**Band gaps for crystals that contain sulfur: calculated values**

Here we have 10 crystals that contain sulfur. Their band gaps were computed with LDA, using GPAW. The geometries come from an earlier relaxation with r2SCAN+D3(BJ). The formula alone gives the mean atomic mass, so that column does not depend on the calculations.

```
crystal           band gap (eV)  mean atomic mass (u)
As2S3 (P2_1/c)             1.72                  49.2
ZrSnS4 (P2/m)              0.00                  56.4
VWMoS6 (Cm)                0.00                  58.1
VWS4 (Cm)                  0.00                  60.5
HfSn3S8 (C2/m)             0.33                  65.9
MoSeS (P3m1)               0.34                  69.0
TaReSn2S8 (P2/m)           0.00                  71.8
WMoSe2S2 (P-3m1)           0.36                  83.6
ZrHfTeSeS2 (Cm)            0.00                  90.1
W2SeS3 (Pmm2)              0.93                  90.5
```

Knowing the band gap of a crystal here tells you little about its mean atomic mass.

Keep in mind that LDA tends to give band gaps smaller than the measured values.